We begin with a table of 11 point defects in crystals that contain tellurium. It shows the maximum shift of a host atom, outward shift of the neighbours and defect formation energy of each crystal, calculated in VASP 6.6.1 with PBEsol.

```
crystal     crystal structure                                                       defect  max. shift of a host atom (Å)  mean outward shift of neighbours (Å)  defect formation energy (eV)
GeSnTeS                   R3m                           S-on-Te antisite, cell of 28 atoms                          0.199                                 −0.19                         −0.21
PtBiTe                  P2_13                          Te-on-Bi antisite, cell of 24 atoms                          0.066                                 −0.04                          0.19
AuBiTe4                  P2/m                                 Au vacancy, cell of 23 atoms                          0.341                                 −0.32                          0.72
GeSb2Te4                    –            Sb vacancy (site 1 of 2), sheet, cell of 27 atoms                          0.452                                 −0.11                          0.90
Hg2TeS                 P6_3mc          Hg vacancy (next to 1 S and 3 Te), cell of 31 atoms                          0.379                                 −0.34                          1.01
Ge6Te3SeS2                 P1             Ge-on-S antisite (site 1 of 2), cell of 24 atoms                          0.107                                 −0.01                          1.36
Cd2HgTe3                I-4m2                                 Hg vacancy, cell of 29 atoms                          0.309                                 −0.31                          1.82
SnPbTe2                P4/nmm  Pb-on-Te antisite (next to 5 Pb and 1 Sn), cell of 32 atoms                          0.092                                 −0.03                          1.95
SnPb4Te3S2               R-3m            S-on-Pb antisite (next to 6 Te), cell of 30 atoms                          0.236                                 −0.09                          1.98
ZnCdTe2                 P-4m2                                 Zn vacancy, cell of 31 atoms                          0.202                                 −0.19                          2.28
CaMg5Te6                   Cm                   Te vacancy (site 2 of 6), cell of 23 atoms                          0.593                                 −0.37                          3.27
```

The table suggests an inverse connection between outward shift of the neighbours and maximum shift of a host atom. Crystals with a larger outward shift of the neighbours usually show a smaller maximum shift of a host atom. The trend does not hold for the Sb vacancy in GeSb2Te4 and the Hg vacancy in Cd2HgTe3. Although the outward shift of the neighbours of the Sb vacancy in GeSb2Te4 is larger (−0.11 Å compared with −0.31 Å), its maximum shift of a host atom of 0.452 Å is larger than the 0.309 Å of the Hg vacancy in Cd2HgTe3. Among these crystals, the outward shift of the neighbours is largest for the Ge-on-S antisite in Ge6Te3SeS2 and smallest for the Te vacancy in CaMg5Te6, with values of −0.01 Å and −0.37 Å respectively.

The defects considered here are neutral, and their energies refer to atoms exchanged with the pure elements.